I ran 10 crystals that contain aluminium through SIESTA 5.4.2 at the revPBE level. The table gives their effective hole mass, density and mean nearest-neighbour distance. revPBE usually gives volumes slightly larger than measured. So the densities come out slightly too low.

```
crystal	hole mass (mₑ)	density (g/cm³)	mean nearest-neighbour distance (Å)
AlGa5As6 (Cm)	0.069	4.627	2.52
Al2SbAs (P-4m2)	0.177	3.808	2.58
Al5Sb3As2 (I-4m2)	0.184	3.834	2.62
AlGa2AsP2 (Imm2)	0.200	3.727	2.43
Al6GaP7 (R3m)	0.349	2.502	2.40
Sc4AlGaN6 (Cm)	0.464	3.862	2.01
Al4C3 (R-3m)	0.741	2.894	1.98
ScAlAg2O4 (P-3m1)	0.893	5.572	2.07
ScAlGa2N4 (P-42m)	1.681	4.460	1.97
AlGaIn2O6 (R3)	1.736	6.202	2.00
```

Crystals with a larger effective hole mass mostly have a smaller mean nearest-neighbour distance. It's a tendency, not a rule. Al5Sb3As2 and AlGa5As6 go against this. Al5Sb3As2 has the larger effective hole mass of the two (0.184 mₑ against 0.069 mₑ), but its mean nearest-neighbour distance is larger: 2.62 Å against 2.52 Å. I split the table. The 4 crystals that contain arsenic average 0.158 mₑ in effective hole mass. The remaining ones average 0.977 mₑ.